## Table: maximum gap near the Fermi level and change in volume per atom for aluminium-doped crystals that contain sulfur

For this entry we calculated the maximum gap near the Fermi level and change in volume per atom of 16 aluminium-doped crystals that contain sulfur, using PBEsol as implemented in GPAW 26.7.0.

| crystal | crystal structure | defect | max. gap near the Fermi level (eV) | change in volume (%) |
|---|---|---|---|---|
| Zn6TeSeS4 | R3 | Al-doped, cell of 24 atoms | 1.29 | 1.5 |
| MgZn2CdS4 | R3m | Al-doped, cell of 32 atoms | 1.57 | 1.3 |
| ZnS | wurtzite | Al-doped, cell of 36 atoms | 2.13 | 0.8 |
| ZnCdSeS | Pmm2 | Al-doped, cell of 32 atoms | 0.94 | 0.0 |
| Zn2Cd2SeS3 | P3m1 | Al-doped, cell of 32 atoms | 1.06 | -0.1 |
| Ga2CdS4 | I-4 | Al-doped, cell of 35 atoms | 2.06 | -0.1 |
| GaCuS2 | I-42d | Al-doped, cell of 32 atoms | 0.81 | -0.3 |
| Li2GePbS4 | I-42m | Al-doped, cell of 32 atoms | 2.07 | -0.3 |
| Zn3P2S8 | P-4n2 | Al-doped, cell of 26 atoms | 1.89 | -0.3 |
| Cd4SeS3 | P3m1 | Al-doped, cell of 32 atoms | 0.55 | -0.3 |
| CdS | wurtzite | Al-doped, cell of 36 atoms | 1.10 | -0.4 |
| Cd2SeS | P3m1 | Al-doped, cell of 36 atoms | 0.36 | -0.4 |
| ZnCd2HgS4 | P3m1 | Al-doped, cell of 32 atoms | 0.84 | -0.6 |
| Cd2HgSe2S | Imm2 | Al-doped, cell of 30 atoms | 0.25 | -0.9 |
| Cu2ZnSnS4 | I-4 | Al-doped, cell of 32 atoms | 0.31 | -1.8 |
| Pb3SeS2 | P-3m1 | Al-doped, cell of 36 atoms | 0.36 | -2.0 |

No crystal in the table has a maximum gap near the Fermi level above that of Al-doped ZnS (2.13 eV) or below that of Al-doped Cd2HgSe2S (0.25 eV). Crystals with a larger change in volume per atom tend to have a larger maximum gap near the Fermi level as well, though this is a tendency and not a strict rule. For Al-doped ZnCdSeS and Al-doped Li2GePbS4 the rule breaks down. The change in volume per atom is 0.0 % for Al-doped ZnCdSeS and -0.3 % for Al-doped Li2GePbS4, while the maximum gap near the Fermi level is 0.94 eV for Al-doped ZnCdSeS and 2.07 eV for Al-doped Li2GePbS4, so the maximum gap near the Fermi level of Al-doped ZnCdSeS is smaller. Averaged over the 7 crystals that contain selenium, the maximum gap near the Fermi level is 0.69 eV, compared with 1.42 eV for the remaining ones.